For 11 crystals that contain antimony, VASP calculations at the PBEsol level give the longitudinal speed of sound, effective hole mass and Debye temperature shown below.

| crystal | longitudinal speed of sound (km/s) | hole mass (mₑ) | elastic Debye temperature (K) |
|---|---|---|---|
| B4SbAsP2 (Pmm2) | 8.2 | 0.26 | 717 |
| B6Sb5P (P31m) | 6.5 | 0.31 | 521 |
| Li3Sb (P6_3/mmc) | 4.5 | 0.44 | 349 |
| Al3GaSbAs3 (Pmm2) | 5.2 | 0.17 | 336 |
| Al6Sb3As2P (Pmm2) | 5.3 | 0.28 | 335 |
| Al3GaSb2AsP (Pm) | 5.2 | 0.22 | 326 |
| Li6BiSb (R-3m) | 3.9 | 0.22 | 305 |
| HfIrSb (half-Heusler) | 4.5 | 0.30 | 292 |
| Al2GaInSb4 (I-42m) | 4.2 | 0.09 | 248 |
| Al2GaInSb4 (Cm) | 4.2 | 0.08 | 248 |
| AlCdSbSe (R3m) | 4.1 | 0.15 | 230 |

Debye temperature ranges from 230 K for AlCdSbSe to 717 K for B4SbAsP2. Crystals with a higher Debye temperature mostly have a higher longitudinal speed of sound as well. Li6BiSb and Al2GaInSb4 (I-42m) break the pattern. The Debye temperature of Li6BiSb is higher (305 K against 248 K), but its longitudinal speed of sound is lower (3.9 km/s against 4.2 km/s).